The table below lists the distance to the site's neighbours and change in volume per atom of 7 point defects in crystals that contain platinum, all calculated with r2SCAN+rVV10 in VASP.

```
crystal    crystal structure                      defect  mean distance to neighbours (Å)  change in volume (%)
PtS2               CdI2 type                    8.33% Sb                             2.61                  −2.5
PtSn3Se8               P-3m1                    4.17% As                             2.69                  −2.0
In2Pt           antifluorite                    6.25% Ga                             2.67                  −1.4
In7Pt3                 Im-3m                    7.14% Hg                             2.85                   0.2
Pt2Se3S                 P3m1                     3.7% Br                             2.66                   0.2
Pt3Se5S                   R3                      20% Bi                             2.73                   0.8
HfPtSn2S8               P3m1  Br-doped, cell of 36 atoms                             2.85                   1.2
```

The change in volume per atom ranges from −2.5 % for PtS2 with 8.33% Sb up to 1.2 % for Br-doped HfPtSn2S8. A larger change in volume per atom and a larger distance to the site's neighbours tend to go together in these crystals, even if not every crystal fits the pattern. One exception is worth pointing out: Pt2Se3S with 3.7% Br has a larger change in volume per atom than PtSn3Se8 with 4.17% As (0.2 % against −2.0 %), but its distance to the site's neighbours is smaller, 2.66 Å compared with 2.69 Å.